Below are density, bulk modulus, Young's modulus and Debye temperature of 8 crystals that contain oxygen. We calculated them with MACE 0.3.16 at the MACE-MPA-0 level.

\begin{tabular}{lrrrrr}
\hline
crystal & structure & density (g/cm³) & bulk modulus (GPa) & Young's modulus (GPa) & elastic Debye temperature (K) \\
\hline
GaInO3 & R3c & 6.8 & 162.47 & 187.4 & 481.26 \\
LaTa2AlO8 & C2 & 6.7 & 91.39 & 133.7 & 391.10 \\
GaCuSn2O6 & R3 & 6.6 & 150.03 & 136.8 & 408.31 \\
Zn4Cd3CuO8 & Cm & 5.9 & 105.87 & 72.9 & 295.31 \\
YCuSeO & R3m & 5.6 & 76.44 & 56.3 & 243.20 \\
Na2NbSbO6 & R3 & 4.4 & 69.06 & 88.2 & 389.81 \\
Y2Si3N4O3 & P-42\_1m & 4.2 & 167.34 & 235.3 & 678.68 \\
Si3SeO8 & C2 & 2.7 & 24.18 & 67.2 & 456.14 \\
\hline
\end{tabular}

Of all entries, Y2Si3N4O3 has the highest bulk modulus, 167.34 GPa. Si3SeO8 has the lowest one, 24.18 GPa. The bulk modulus tends to follow the Young's modulus. Higher values of one mostly come with higher values of the other. Compare LaTa2AlO8 (Young's modulus 133.7 GPa, bulk modulus 91.39 GPa) with Zn4Cd3CuO8 (Young's modulus 72.9 GPa, bulk modulus 105.87 GPa). Here the crystal with the higher Young's modulus has the lower bulk modulus.